# Crystals of space group Amm2 that contain zirconium: formation energy and volume per atom

The table covers 11 crystals of space group Amm2 that contain zirconium. Its columns give the formation energy and volume per atom, as calculated with PET-OMat-S in UPET 0.3.1. The mean atomic mass was not computed in the calculations. It is derived from the formula.

| crystal | formation energy (eV/atom) | mean atomic mass (u) | volume per atom (Å³) |
|---|---|---|---|
| LiMg14Zr | 0.032 | 27.4 | 22.49 |
| ZrSiGe2 | −0.094 | 66.1 | 21.02 |
| BaZrGa2Pb2 | −0.234 | 130.4 | 29.07 |
| CaZrGa2Pb2 | −0.235 | 114.2 | 25.23 |
| SrZrGa2Pb2 | −0.237 | 122.1 | 27.28 |
| Zr2HfAl3Ni3 | −0.648 | 68.7 | 15.88 |
| Zr3Ru2WSi3 | −0.810 | 82.7 | 16.30 |
| Zr3Ta2CN4 | −1.100 | 70.4 | 11.96 |
| Zr3Ti5N4 | −1.303 | 47.4 | 13.86 |
| ZrTaNbN3 | −1.319 | 67.9 | 11.21 |
| Zr3HfCN3 | −1.633 | 63.3 | 12.25 |

- The volume per atom of BaZrGa2Pb2 is 29.07 Å³. This is the largest value in the table. The volume per atom of ZrTaNbN3 is the smallest, at 11.21 Å³.
- The volume per atom and the formation energy tend to rise together. A larger volume per atom usually goes with a higher formation energy.
- SrZrGa2Pb2 goes against this tendency when set beside ZrSiGe2. Its volume per atom is larger (27.28 Å³ against 21.02 Å³). Its formation energy is lower (−0.237 eV/atom against −0.094 eV/atom).